# Point defects in crystals that contain lead: distance to the site's neighbours and change in volume per atom

We calculated the distance to the site's neighbours and change in volume per atom of 19 point defects in crystals that contain lead with r2SCAN, using VASP. The results are collected in the table.

| crystal | crystal structure | defect | mean distance to neighbours (Å) | change in volume (%) |
|---|---|---|---|---|
| ZrTaPb2O6 | P4/mmm | 8.33% N | 1.921 | 0.72 |
| Pb2PF | R-3m | 25% S | 2.932 | 0.45 |
| La5Pb3 | P6_3/mcm | 16.7% Cd | 3.594 | -0.48 |
| PbClF | P4/nmm | I-doped, cell of 24 atoms | 3.446 | 4.17 |
| Nb3Pb | Pm-3n | Ga-doped, cell of 32 atoms | 2.879 | -1.18 |
| CdPbTeS | R3m | Bi-doped, cell of 28 atoms | 3.054 | 0.30 |
| SrTi2PbO6 | Pmm2 | 8.33% N | 2.032 | 0.46 |
| Zr5Pb3 | P6_3/mcm | Mg-doped, cell of 32 atoms | 3.102 | -0.34 |
| CaSnPb2 | P4/mmm | 12.5% Sr | 3.499 | 0.54 |
| Au2Pb | cubic Laves | 25% Bi | 3.373 | 0.13 |
| Pb2SeS | C2/m | 25% Al | 2.585 | -9.29 |
| Cu2PbO2 | C2/c | 25% Zn | 1.933 | 1.07 |
| Si3Pb3N8 | C2 | 12.5% S | 2.256 | 11.03 |
| Pb5Te4Se | I4/mmm | 20% Sb | 3.167 | -2.01 |
| SiGe4Sn2Pb | Pm | 25% Bi | 2.765 | 2.32 |
| PbO2 | Pa-3 | Sb-doped, cell of 24 atoms | 2.026 | -1.03 |
| PbSe2 | I4/mcm | As-doped, cell of 24 atoms | 2.389 | -0.16 |
| PbTe | rock salt | Se-doped, cell of 32 atoms | 3.174 | -0.95 |
| Ba2ZrPbO6 | I4/m | 16.7% N | 2.178 | 2.36 |

The distance to the site's neighbours did not follow the change in volume per atom in any clear way here. Of the crystals in the table, Si3Pb3N8 with 12.5% S had the largest change in volume per atom (11.03 %) and Pb2SeS with 25% Al the smallest change in volume per atom (-9.29 %).